The table holds calculated minimum direct gap and density. It covers 14 crystals that contain arsenic. The calculations used SCAN+rVV10 in VASP. The mean atomic mass is not a calculated result. It follows from the formula.

| crystal | structure | minimum direct gap (eV) | mean atomic mass (u) | density (g/cm³) |
|---|---|---|---|---|
| As2H2C9S2Cl2 | P-1 | 1.030 | 23.23 | 2.5 |
| Al3AsP2 | I-4m2 | 2.158 | 36.30 | 2.9 |
| Al4SbAs2P | P-42m | 0.856 | 51.31 | 3.6 |
| Al3CuAs2S2 | P-4m2 | 1.613 | 44.81 | 3.7 |
| GaAl3As4 | P-43m | 1.579 | 56.29 | 4.1 |
| Al2GaAs3 | Imm2 | 1.849 | 58.08 | 4.3 |
| Ga3AsP2 | I-4m2 | 1.649 | 57.67 | 4.6 |
| Al3CuAs2Te2 | P-4m2 | 0.991 | 68.69 | 4.6 |
| LiZnAs | half-Heusler | 1.135 | 49.08 | 4.8 |
| AlGa2InAs4 | Amm2 | 0.647 | 72.62 | 5.0 |
| In3AsP2 | P-4m2 | 0.617 | 80.22 | 5.1 |
| In3AsP2 | I-4m2 | 0.624 | 80.22 | 5.1 |
| AlIn3As4 | P3m1 | 0.395 | 83.89 | 5.2 |
| BeSnAs2 | I-42d | 1.060 | 69.39 | 5.2 |

The minimum direct gap and the mean atomic mass tend to move in opposite directions. A larger minimum direct gap usually comes with a lower mean atomic mass. Not every pair fits. For Al2GaAs3 the minimum direct gap is 1.849 eV and the mean atomic mass is 58.08 u. For As2H2C9S2Cl2 they are 1.030 eV and 23.23 u. The mean atomic mass of Al2GaAs3 is higher, although its minimum direct gap is larger.

One element moves down its group in the series Al3AsP2 2.158 eV, Ga3AsP2 1.649 eV, In3AsP2 (I-4m2) 0.624 eV. The minimum direct gap decreases at every step. Of all entries, Al3AsP2 has the largest minimum direct gap: 2.158 eV. At the other end is AlIn3As4, with 0.395 eV.